This data set contains 14 crystals of space group P-3m1. For each, GPAW with LDA provides the calculated density of states near the Fermi level, formation energy and volume per atom.

```
crystal     DOS within 0.2 eV of the Fermi level (states/eV per atom)  formation energy (eV/atom)  volume per atom (Å³)
In3Ni2                                                            0.3                     -0.2495                  16.6
NaAg2Au2P4                                                        0.4                      0.0253                  19.9
ReSeS                                                             0.6                     -0.3279                  17.5
Al2PdSn2                                                          0.4                     -0.1805                  20.4
LiFeS2                                                            0.9                     -0.9344                  13.4
Ge3C                                                              0.3                      1.0467                  18.0
TiAl3Ni2                                                          0.5                     -0.5374                  12.9
TiMoN2                                                            0.3                     -1.4002                   9.4
Hf2TiC3                                                           0.1                     -0.9455                  11.3
Hf2TaC3                                                           0.2                     -0.9421                  11.5
Mg2CuO3                                                           0.7                     -2.1710                   9.0
BaAl2C2                                                           0.3                     -0.0082                  14.8
Al3NiRu2                                                          0.2                     -0.7036                  12.4
Ta2Nb4C3                                                          0.4                     -0.5899                  13.4
```

As a rule, though not without exceptions, the formation energy is higher where the volume per atom is larger. ReSeS breaks the pattern relative to BaAl2C2. Its volume per atom is larger (17.5 Å³ against 14.8 Å³), while its formation energy is lower (-0.3279 eV/atom against -0.0082 eV/atom). The table's largest volume per atom belongs to Al2PdSn2 (20.4 Å³), its smallest to Mg2CuO3 (9.0 Å³). As a rule, LDA slightly underestimates volumes, so the densities it gives are slightly too high.